Calculations with PET-OMat-S in UPET yield the change in volume per atom and distance to the site's neighbours of the 10 point defects in crystals that contain oxygen in the table.

| crystal | crystal structure | defect | change in volume (%) | mean distance to neighbours (Å) |
|---|---|---|---|---|
| MgZn2O3 | P3m1 | Ag-doped, cell of 36 atoms | 1.7 | 2.275 |
| BaTiO3 | R3m | 25% In | 3.4 | 2.183 |
| AlInCu2O4 | C2/m | Hg-doped, cell of 32 atoms | 5.2 | 2.400 |
| K2TaNbO6 | Fm-3m | Cd-doped, cell of 30 atoms | -0.1 | 2.831 |
| SrHfO3 | Pnma | 4.17% P | 3.7 | 2.438 |
| GaBO3 | R-3c | Si-doped, cell of 40 atoms | 0.9 | 1.663 |
| LiNbO3 | R3c | Lu-doped, cell of 40 atoms | 2.9 | 2.191 |
| IrO2 | P4_2/mnm | Ta-doped, cell of 24 atoms | 1.5 | 2.000 |
| Al2GaInO6 | Cm | Co-doped, cell of 30 atoms | 1.2 | 2.078 |
| LaTiNO2 | I2_12_12_1 | Y-doped, cell of 30 atoms | -0.6 | 2.359 |

The values of change in volume per atom and distance to the site's neighbours in the table appear unrelated. No crystal in the table exceeds the change in volume per atom of Hg-doped AlInCu2O4 (5.2 %), and none falls below that of Y-doped LaTiNO2 (-0.6 %).